**The lattice parameter c, volume per atom and band gap of crystals of space group R-3**

For 8 crystals of space group R-3, the lattice parameter c, volume per atom and band gap were calculated with PBE+D3(BJ) using Quantum ESPRESSO 7.5, and the results are collected in the table below.

| crystal | c (Å) | volume per atom (Å³) | band gap (eV) |
|---|---|---|---|
| AsI3 | 19.997 | 36.18 | 1.98 |
| SbI3 | 20.464 | 40.35 | 2.00 |
| SbBr3 | 19.038 | 33.74 | 2.29 |
| BiI3 | 20.623 | 42.15 | 2.36 |
| LaI3 | 20.753 | 46.17 | 2.82 |
| SbCl3 | 17.497 | 31.94 | 3.29 |
| Na2SnH6O6 | 14.007 | 9.58 | 3.38 |
| Al2O3 | 13.450 | 9.05 | 5.83 |

The ordering of the crystals by lattice parameter c coincides with their ordering by volume per atom, without exception.